Worked example: outward shift of the neighbours, density of states near the Fermi level and maximum shift of a host atom of nickel vacancies

The following table contains calculated values of outward shift of the neighbours, density of states near the Fermi level and maximum shift of a host atom for 21 nickel vacancies. The calculations were carried out in the unnamed code with PBE.

```
crystal	crystal structure	defect	mean outward shift of neighbours (Å)	DOS within 0.4 eV of the Fermi level (states/eV per atom)	max. shift of a host atom (Å)
NiRu3	P-6m2	Ni vacancy, +1% biaxial strain in the (0001) plane, cell of 35 atoms	-0.005	1.08	0.023
Fe4CoNi3	Cmmm	Ni vacancy (next to 2 Co, 8 Fe and 2 Ni), cell of 31 atoms	-0.018	0.95	0.040
YNi5	P6/mmm	Ni vacancy (8-fold site), cell of 35 atoms	-0.031	1.15	0.050
FeNiPt	Cm	Ni vacancy (next to 3 Fe, 3 Ni and 6 Pt), cell of 35 atoms	-0.020	0.99	0.065
Fe3CoNi8	Cmmm	Ni vacancy (site 1 of 3), cell of 23 atoms	-0.023	0.83	0.066
NiSb	NiAs type	Ni vacancy, cell of 47 atoms	-0.022	0.60	0.066
Zr2Ni	I4/mcm	Ni vacancy, cell of 23 atoms	0.005	1.21	0.073
TiNi	P2_1/m	Ni vacancy, −1.5% biaxial strain in the (010) plane, cell of 23 atoms	-0.019	1.06	0.104
Fe4Co3Ni	I4/mmm	Ni vacancy, cell of 31 atoms	-0.105	0.83	0.105
Al4Ni3	C2/m	Ni vacancy (8-fold site), cell of 34 atoms	-0.027	0.50	0.115
Ni2B	I4/mcm	Ni vacancy, cell of 23 atoms	-0.031	0.64	0.139
CoNi4Si10	Immm	Ni vacancy (site 1 of 2), cell of 29 atoms	-0.114	0.28	0.150
LaNiSi	I4_1md	Ni vacancy, cell of 29 atoms	0.160	0.81	0.161
NiSi	Pnma	Ni vacancy, cell of 31 atoms	-0.048	0.30	0.162
Co2Ni2SiGe	Pm	Ni vacancy (next to 5 Co, 3 Ge, 3 Ni and 2 Si), cell of 23 atoms	-0.024	0.76	0.172
NiS	NiAs type	Ni vacancy, cell of 35 atoms	-0.046	0.75	0.195
CoNiSi4	Imma	Ni vacancy (site 2 of 2), cell of 23 atoms	-0.044	0.25	0.241
Ni5Pt3Si8	Pm	Ni vacancy (site 4 of 5), cell of 31 atoms	-0.063	0.30	0.251
Ni3PtSi4	Pmc2_1	Ni vacancy (site 1 of 3), cell of 31 atoms	-0.133	0.30	0.258
Ni3Pt5Si6Ge2	Pm	Ni vacancy (site 2 of 3), cell of 31 atoms	-0.053	0.31	0.298
Ni3PdSi4	P2_1/m	Ni vacancy (site 1 of 3), cell of 31 atoms	-0.054	0.31	0.305
```

It can be seen that maximum shift of a host atom and density of states near the Fermi level mostly run in opposite directions: the crystals with a larger maximum shift of a host atom usually have a lower density of states near the Fermi level. Not all crystals follow the trend, as the Ni vacancy in Zr2Ni and the Ni vacancy in Fe4CoNi3 show. The maximum shift of a host atom is larger for the Ni vacancy in Zr2Ni (0.073 Å versus 0.040 Å), but the density of states near the Fermi level of the Ni vacancy in Zr2Ni, 1.21 states/eV per atom, is higher than that of the Ni vacancy in Fe4CoNi3, 0.95 states/eV per atom. A further exception is found for the Ni vacancy in Ni3Pt5Si6Ge2 and the Ni vacancy in CoNi4Si10. The larger maximum shift of a host atom is held by the Ni vacancy in Ni3Pt5Si6Ge2 (0.298 Å against 0.150 Å), yet its density of states near the Fermi level is higher: 0.31 states/eV per atom compared with 0.28 states/eV per atom for the Ni vacancy in CoNi4Si10.